Listed here are 12 crystals that contain caesium with their formation energy and elastic constant C12, each obtained from a PBEsol calculation in Quantum ESPRESSO.

```
crystal            structure  formation energy (eV/atom)  C12 (GPa)
CsLaMoO5              P4/nmm                     -2.6265      39.58
Cs3NbO8                I-42m                     -1.4885      22.97
CsRbTiF6                P3m1                     -3.2951      19.95
CsClO3                   R3m                     -0.8664      12.35
CsCaH3      cubic perovskite                     -0.4492      10.66
Cs2ScTlCl6             Fm-3m                     -1.9503       8.34
CsLiTe                P4/nmm                     -1.0824       8.18
CsSrH3      cubic perovskite                     -0.4046       7.31
CsGeI3      cubic perovskite                     -1.0229       7.12
CsI                CsCl type                     -1.7134       6.75
CsBaH3      cubic perovskite                     -0.3094       5.27
CsRbH2                  R-3m                     -0.1921       5.24
```

In general, the elastic constant C12 is lower where the formation energy is higher, with some exceptions. Against this trend, CsCaH3 has a higher formation energy than CsI (-0.4492 eV/atom and -1.7134 eV/atom), but its elastic constant C12 of 10.66 GPa is higher than the 6.75 GPa of CsI. The highest elastic constant C12 in the table belongs to CsLaMoO5, at 39.58 GPa, and the lowest to CsRbH2, at 5.24 GPa.